Survey of bulk modulus, formation energy and volume per atom across crystals that contain silver

For each of 6 crystals that contain silver, the bulk modulus, formation energy and volume per atom given in the table were obtained from PBE calculations carried out with SIESTA 5.4.2.

| crystal | bulk modulus (GPa) | formation energy (eV/atom) | volume per atom (Å³) |
|---|---|---|---|
| Ag3Sb (Cu3Au type) | 82.9 | 0.037 | 20.032 |
| Mg3ScAg4 (Im-3m) | 69.0 | -0.228 | 19.248 |
| CdAg (CsCl type) | 98.4 | -0.103 | 18.870 |
| Al3Ag (Cu3Au type) | 81.2 | 0.026 | 16.924 |
| MnAg (CsCl type) | 102.7 | 0.239 | 16.744 |
| FeAgAs (P4/nmm) | 114.7 | 0.086 | 15.817 |

MnAg shows the highest formation energy in the set, 0.239 eV/atom, while the lowest formation energy, -0.228 eV/atom, is found for Mg3ScAg4. In the majority of cases, the crystals of higher formation energy are also those of higher bulk modulus. An exception is Ag3Sb. Its formation energy (0.037 eV/atom) is higher than that of CdAg (-0.103 eV/atom), yet its bulk modulus, 82.9 GPa, is lower than the 98.4 GPa of CdAg.